Table of minimum direct gaps for crystals that contain titanium

For 10 crystals that contain titanium, minimum direct gaps were computed using LAK in VASP, and the results are collected below. Relaxation of the structures was done separately, with PBE, before the runs listed here. Mean atomic mass follows from the chemical formula alone and is given for comparison.

| crystal | mean atomic mass (u) | minimum direct gap (eV) |
|---|---|---|
| ZrTiPb2O6 (P4/mmm) | 64.95 | 2.21 |
| Ba2TiSnO6 (Amm2) | 53.72 | 3.29 |
| Sr2HfTiO6 (P4/m) | 49.76 | 3.30 |
| Sr2HfTiO6 (Amm2) | 49.76 | 3.77 |
| SrTi2PbO6 (Pmm2) | 48.65 | 3.46 |
| HfTi3O8 (Cm) | 37.51 | 3.45 |
| TiZn2GeO6 (R3) | 34.73 | 3.33 |
| HfTiSi2O8 (Pm) | 34.21 | 2.35 |
| Zr2TiSiO8 (Cmmm) | 32.20 | 2.08 |
| Ti2N2O (Cmc2_1) | 27.95 | 2.58 |

Of all entries, Sr2HfTiO6 (Amm2) has the largest minimum direct gap (3.77 eV) and Zr2TiSiO8 the smallest (2.08 eV). Plotted against each other, mean atomic mass and minimum direct gap show no clear pattern for these crystals. Splitting the table, the 3 crystals that contain strontium give a mean minimum direct gap of 3.51 eV, and the remaining ones 2.76 eV. For TiZn2GeO6 the mean atomic mass is 34.73 u and for HfTiSi2O8 it is 34.21 u, nearly equal. The minimum direct gap, however, is 3.33 eV for TiZn2GeO6 and 2.35 eV for HfTiSi2O8.